# Crystals of four elements: mean nearest-neighbour distance, formation energy and density

The table lists mean nearest-neighbour distance, formation energy and density for 14 crystals of four elements. I calculated all values with PBE+D3(BJ) in VASP.

| crystal | structure | mean nearest-neighbour distance (Å) | formation energy (eV/atom) | density (g/cm³) |
|---|---|---|---|---|
| Al3In3P2N4 | P3m1 | 2.13 | -0.41 | 4.9 |
| Ga2Tl2Se3S | P3m1 | 2.58 | -0.33 | 6.3 |
| ZrHfBr7Cl | P1 | 2.53 | -1.68 | 4.5 |
| ZrHfTiTe6 | P3m1 | 2.84 | -0.79 | 7.3 |
| WMoTeSe3 | Imm2 | 2.56 | -0.48 | 8.5 |
| TaMoSe2S2 | Pm | 2.47 | -0.89 | 7.3 |
| AlB6PN6 | Fmm2 | 1.49 | -0.79 | 2.3 |
| LiHN2O6 | R32 | 1.44 | 0.89 | 2.3 |
| NbAlBi2Cl2 | P2/m | 2.67 | -0.33 | 6.9 |
| HfSnTe2S2 | P3m1 | 2.69 | -0.73 | 6.5 |
| Al2Ag2Se3S | P3m1 | 2.37 | -0.39 | 4.7 |
| GaAgSb2Se5 | P3m1 | 2.74 | -0.28 | 6.5 |
| CuSbPI | P3m1 | 2.65 | -0.05 | 6.1 |
| Zr2Hf2SnS10 | P-3m1 | 2.55 | -1.45 | 5.0 |

The mean nearest-neighbour distance is largest for ZrHfTiTe6, with 2.84 Å, and smallest for LiHN2O6, with 1.44 Å. A larger mean nearest-neighbour distance tends to go with a higher density, though not in every case. Compare CuSbPI and TaMoSe2S2. The mean nearest-neighbour distance of CuSbPI is larger (2.65 Å against 2.47 Å), but its density, 6.1 g/cm³, is lower than that of TaMoSe2S2, 7.3 g/cm³. The mean nearest-neighbour distance hardly differs between WMoTeSe3 (2.56 Å) and Zr2Hf2SnS10 (2.55 Å). The density does: 8.5 g/cm³ against 5.0 g/cm³. Some of these crystals exist only on paper. Whether all of them can be made is not something these calculations show.